For 9 crystals that contain aluminium we computed the Debye temperature, Poisson's ratio, volume per atom and Young's modulus at the PET-MAD-S 1.6 level in UPET. The results are given in the following table.

```
crystal,elastic Debye temperature (K),Poisson's ratio,volume per atom (Å³),Young's modulus (GPa)
AlGa4Sb5 (I-4m2),247.1,0.264,29.0,69.56
Al2CoRu (Heusler),600.0,0.237,12.3,314.38
Sc2AlN3 (I4/mmm),965.6,0.163,10.4,407.49
Al2GaAuSb4 (Cm),184.8,0.360,29.3,44.95
BaAlGa (P-6m2),257.7,0.230,29.7,62.84
AlGa3P2N2 (Cm),497.9,0.269,15.5,155.55
Al3InSb2As2 (Pmm2),282.0,0.276,27.4,74.94
Al7As6P (R3m),397.4,0.256,22.6,101.86
Al4SbAs3 (P3m1),345.8,0.265,24.5,89.60
```

Of all the crystals listed, BaAlGa has the largest volume per atom at 29.7 Å³, while Sc2AlN3 has the smallest at 10.4 Å³. As a rule of thumb for this table, the larger the volume per atom, the lower the Young's modulus, although the trend is not strict. One exception is BaAlGa compared with Al2GaAuSb4: BaAlGa has the larger volume per atom of the two (29.7 Å³ against 29.3 Å³), yet its Young's modulus is higher (62.84 GPa against 44.95 GPa). These results do not tell us which of the crystals can be made. Some of them exist only on paper.